**Crystals of four elements: mean nearest-neighbour distance, effective hole mass and effective electron mass**

The workflow computed mean nearest-neighbour distance, effective hole mass and effective electron mass for 9 crystals of four elements. It used r2SCAN as the method and the unnamed code as the program. The results are collected in the following table.

| crystal | structure | mean nearest-neighbour distance (Å) | hole mass (mₑ) | electron mass (mₑ) |
|---|---|---|---|---|
| MgZn5Te5S | P3m1 | 2.58 | 0.3 | 0.22 |
| Al2GaInN4 | P-6m2 | 1.99 | 0.6 | 0.19 |
| LuInSi2O7 | C2 | 1.73 | 3.1 | 0.46 |
| SrSn2PbO6 | I-42m | 2.17 | 1.4 | 0.39 |
| Al3In2BN6 | P3m1 | 1.86 | 0.7 | 0.26 |
| Ta3NbGa4O16 | I-42m | 1.97 | 1.3 | 0.60 |
| ScAlIn4As6 | P3m1 | 2.59 | 0.2 | 0.09 |
| ZnCdHgTe3 | P3m1 | 2.74 | 0.1 | 0.05 |
| Al3BAs2P2 | Fmm2 | 2.19 | 0.3 | 0.34 |

As a rule, the effective hole mass is smaller in crystals whose mean nearest-neighbour distance is larger. The tendency does not hold for every pair. For SrSn2PbO6, the mean nearest-neighbour distance is larger than for Al3In2BN6 (2.17 Å and 1.86 Å), but the effective hole mass is larger (1.4 mₑ and 0.7 mₑ). Consider the 3 crystals that contain oxygen. Their effective hole mass averages 1.9 mₑ. The remaining crystals average 0.4 mₑ.

The results say nothing about whether every crystal can be made. Some of these crystals exist only on paper.